The table summarizes PBEsol results from GPAW for the mean nearest-neighbour distance, band gap and density of states near the Fermi level of 11 films that contain indium.

| crystal | crystal structure | film | mean nearest-neighbour distance (Å) | band gap (eV) | DOS within 0.2 eV of the Fermi level (states/eV per atom) |
|---|---|---|---|---|---|
| In3Ag2(001) | – | 11 Å, Ag at the surface | 2.942 | 0.000 | 0.47 |
| InCoAuBi(010) | Pmn2_1 | 7.1 Å | 2.625 | 0.000 | 0.88 |
| InSn(010) | C2/m | 10.1 Å | 3.165 | 0.000 | 0.52 |
| InAs(001) | rock salt | 8.5 Å | 2.787 | 0.000 | 0.59 |
| InTe(001) | rock salt | 15.4 Å | 3.037 | 0.000 | 0.45 |
| In3Ni2(10-10) | P-3m1 | 7.5 Å | 2.531 | 0.000 | 0.49 |
| In2Bi(11-20) | P-6m2 | 8.1 Å | 3.117 | 0.000 | 0.53 |
| In2Cu3(111) | – | 10 Å, In at the surface | 2.530 | 0.000 | 0.29 |
| In2Sn(010) | C2/m | 6.7 Å | 3.152 | 0.000 | 0.51 |
| In4CuAg(100) | I422 | 10.1 Å | 2.717 | 0.000 | 0.49 |
| ScInCu2(110) | Heusler | 6.7 Å | 2.705 | 0.000 | 0.63 |

Of all entries, InSn(010) shows the largest mean nearest-neighbour distance, 3.165 Å, and In2Cu3(111) the smallest, 2.530 Å. Knowing the mean nearest-neighbour distance of a crystal here tells us little about its density of states near the Fermi level.